Listed here are 16 crystals of space group Cm that contain sulfur, each with its Young's modulus, bulk modulus and lattice parameter c as calculated in the unnamed code at the r2SCAN level.

```
crystal	Young's modulus (GPa)	bulk modulus (GPa)	c (Å)
CdAg2PbTeS3	35	48.48	7.43
Hg4Se3S	37	51.25	7.49
Hg2SeS	37	52.76	7.41
Cd3HgTe2SeS	38	45.94	6.26
Hg4SeS3	38	54.97	7.33
ZnCd3Te2SeS	46	49.59	6.14
ZnHg2Te2S	47	48.05	6.18
Mg2HgSeS2	48	55.61	5.81
CdCu2PbTeS3	51	58.70	7.05
Cu2HgSnTeSeS2	58	60.74	7.02
Sn4TeSe2S5	62	40.73	7.58
Cu2HgGeTeSeS2	64	63.46	6.81
Cu2HgSiTeSeS2	65	63.80	6.68
Zn2HgSeS2	69	67.12	5.69
GaCdCuS3	73	72.55	6.78
ZnGaCuS3	97	81.86	6.54
```

The highest Young's modulus in the table belongs to ZnGaCuS3 (97 GPa), and the lowest to CdAg2PbTeS3 (35 GPa). Crystals with a higher bulk modulus mostly have a higher Young's modulus as well, although the trend is not strict. The tendency does not hold for Hg4SeS3 and Sn4TeSe2S5. Although the bulk modulus of Hg4SeS3 is higher (54.97 GPa against 40.73 GPa), its Young's modulus is lower than that of Sn4TeSe2S5 (38 GPa against 62 GPa). Hg2SeS and ZnHg2Te2S also go against the tendency. The bulk modulus of Hg2SeS is higher at 52.76 GPa, compared with 48.05 GPa for ZnHg2Te2S, but its Young's modulus is lower, 37 GPa against 47 GPa. The series Cu2HgSiTeSeS2 65 GPa, Cu2HgGeTeSeS2 64 GPa, Cu2HgSnTeSeS2 58 GPa replaces one element by the next heavier one in its group, and the Young's modulus decreases each time. The 6 crystals that contain copper have a mean Young's modulus of 68 GPa, while the others average 46 GPa.